## Data on ionisation energy and minimum direct gap for films that contain mercury

This table gives the ionisation energy and minimum direct gap of 12 films that contain mercury. Every value was computed with PBEsol using GPAW 26.7.0.

| crystal | crystal structure | film | ionisation energy (eV) | minimum direct gap (eV) |
|---|---|---|---|---|
| Na4HgP2(11-20) | R-3m | 7.5 Å | 3.51 | 0.5 |
| ZnHgSe2(10-10) | P6_3mc | 7.2 Å | 5.35 | 0.7 |
| CdHg2Se3(11-20) | P3m1 | 8.7 Å | 5.43 | 0.8 |
| LiHgTe(100) | Pnma | 7.8 Å | 4.79 | 0.9 |
| Cd2HgTeS2(11-20) | P3m1 | 8.6 Å | 5.45 | 1.2 |
| Cd2HgSeS2(11-20) | P3m1 | 8.4 Å | 5.75 | 1.2 |
| Cd3HgTe4(010) | Cm | 11.5 Å | 5.26 | 1.2 |
| HgCdTe2(11-20) | P3m1 | 6.9 Å | 5.31 | 1.5 |
| Zn2HgTe2Se(100) | Imm2 | 4.3 Å | 5.35 | 1.6 |
| MgHgSe2(11-20) | R3m | 4.3 Å | 5.87 | 2.0 |
| Zn2HgSeS2(100) | Imm2 | 3.9 Å | 5.81 | 2.0 |
| Zn2CdHgS4(010) | Cm | 3.9 Å | 6.17 | 2.4 |

Zn2CdHgS4(010) has the largest minimum direct gap in the table, at 2.4 eV, and Na4HgP2(11-20) the smallest, at 0.5 eV. Sorting by minimum direct gap shows a tendency: the larger the minimum direct gap, the higher the ionisation energy, with some departures. For Cd3HgTe4(010) (minimum direct gap 1.2 eV, ionisation energy 5.26 eV) and CdHg2Se3(11-20) (minimum direct gap 0.8 eV, ionisation energy 5.43 eV), the tendency fails: the larger minimum direct gap belongs to Cd3HgTe4(010), yet its ionisation energy is lower. Also against the trend: Zn2HgTe2Se(100) has a larger minimum direct gap than Cd2HgSeS2(11-20) (1.6 eV vs. 1.2 eV) but a lower ionisation energy (5.35 eV vs. 5.75 eV). Averaged over the 4 crystals that contain sulfur, the minimum direct gap is 1.7 eV. For the rest, it is 1.1 eV.